Listed: 8 films with (11-20) faces that contain sulfur, with their ionisation energy, minimum direct gap and electron affinity from HSE06 calculations in VASP 6.6.1. All structures were first relaxed with PBEsol.

| crystal | crystal structure | film | ionisation energy (eV) | minimum direct gap (eV) | electron affinity (eV) |
|---|---|---|---|---|---|
| Pb2SeS(11-20) | R-3m | 10.6 Å | 4.7 | 0.47 | 4.2 |
| SnPbTeS(11-20) | R3m | 6.5 Å | 4.6 | 0.85 | 3.9 |
| Ge3TeSeS(11-20) | P3m1 | 9.9 Å | 4.9 | 0.94 | 4.0 |
| Ge4SnTe4S(11-20) | R3m | 4.2 Å | 4.9 | 1.12 | 3.7 |
| Pb2TeS(11-20) | R-3m | 8.7 Å | 5.0 | 1.71 | 3.4 |
| CdHgTeS(11-20) | R3m | 6.6 Å | 5.9 | 1.81 | 4.1 |
| ScAgS2(11-20) | R3m | 7.4 Å | 6.3 | 2.78 | 3.5 |
| MgS2(11-20) | R-3m | 3.9 Å | 6.3 | 3.07 | 3.5 |

Crystals with a higher ionisation energy mostly have a larger minimum direct gap as well. Pb2SeS(11-20) and SnPbTeS(11-20) go against this. Pb2SeS(11-20) has the higher ionisation energy (4.7 eV against 4.6 eV), yet its minimum direct gap is smaller: 0.47 eV against 0.85 eV. Minimum direct gap: maximum 3.07 eV (MgS2(11-20)), minimum 0.47 eV (Pb2SeS(11-20)). Mean minimum direct gap: 1.01 eV for the 3 crystals that contain lead, 1.94 eV for the rest.